I calculated the lattice parameter a and band gap of 10 crystals of space group P4/nmm that contain fluorine with PBE in the unnamed code, and the table below lists the results. Unlike the other columns, the mean atomic mass is not computed but read off the formula.

```
crystal	a (Å)	band gap (eV)	mean atomic mass (u)
SrClF	4.1661	5.9	47.36
CaClF	3.9062	5.7	31.51
BaClF	4.4312	5.4	63.93
BaBrF	4.5408	4.9	78.74
BaIF	4.6363	4.1	94.41
SrCdPF	4.2488	1.2	62.50
BaCdPF	4.3699	1.2	74.93
CaCdPF	4.1376	1.1	50.62
BaCdAsF	4.4540	1.0	85.92
BaCdBiF	4.7093	0.2	119.43
```

As a rough rule, a higher mean atomic mass comes with a larger lattice parameter a in these crystals. One exception is BaCdPF: its mean atomic mass is higher than that of BaClF (74.93 u against 63.93 u), yet its lattice parameter a is smaller (4.3699 Å against 4.4312 Å). Mean lattice parameter a: 4.5236 Å over the 6 crystals that contain barium, 4.1147 Å over all others. Measured band gaps are usually larger than what PBE gives.